Here are calculated values for 12 crystals that contain selenium, covering formation energy and volume per atom, obtained with r2SCAN+D4 using the unnamed code.

| crystal | formation energy (eV/atom) | volume per atom (Å³) |
|---|---|---|
| Cd5HgTe4Se2 (P3m1) | −0.53 | 32.686 |
| ZnCd5Te4Se2 (P3m1) | −0.59 | 31.539 |
| Cd3Hg3Te3Se2S (Cm) | −0.39 | 31.274 |
| Bi4Se5S (Pm) | −0.44 | 28.858 |
| Ga2In2Se3S (P3m1) | −0.68 | 26.310 |
| Zn3CdSe4 (I-42m) | −0.61 | 23.279 |
| LiGaSe2 (I-42d) | −1.05 | 22.989 |
| Zn3Cd2SeS4 (I-4m2) | −0.92 | 22.077 |
| InAgSeS (R3m) | −0.53 | 20.943 |
| Zn2SeS (I-42d) | −0.94 | 20.850 |
| Cu8Se3O (F-43m) | 0.06 | 20.173 |
| Cu3AsSe2S2 (Cmm2) | −0.24 | 19.490 |

Comparing the formation energy with the volume per atom row by row, no consistent pattern shows up.